### Point defects in crystals that contain selenium: gap between filled and empty levels and maximum atomic spin moment

We used SIESTA with LDA to calculate the gap between filled and empty levels and maximum atomic spin moment of 7 point defects in crystals that contain selenium. The table shows what came out. We did not relax the structures in this step. They had already been relaxed with r2SCAN.

```
crystal     crystal structure                               defect  gap between filled and empty levels (eV)  max. spin moment of an atom (μB)
MgSe                rock salt         Mg vacancy, cell of 53 atoms                                      0.00                             0.000
Mg2SeS                    R3m     H interstitial, cell of 33 atoms                                      0.44                             0.436
MgSe2                    Pa-3            I-doped, cell of 24 atoms                                      0.15                             0.526
In2Se3                      –    As-doped, sheet, cell of 30 atoms                                      0.13                             0.490
RuSe2                    Pa-3  Ru-on-Se antisite, cell of 24 atoms                                      0.00                             0.963
Na2MgSe2                 Ibam           As-doped, cell of 30 atoms                                      0.03                             0.599
Ga2CuAgSe4                I-4           Pd-doped, cell of 32 atoms                                      0.00                             0.434
```

If we only looked at the maximum atomic spin moment, the H interstitial in Mg2SeS and Pd-doped Ga2CuAgSe4 would seem alike (0.436 μB and 0.434 μB), but the gap between filled and empty levels separates them clearly (0.44 eV against 0.00 eV). In this table we could not see any clear relation between the maximum atomic spin moment and the gap between filled and empty levels.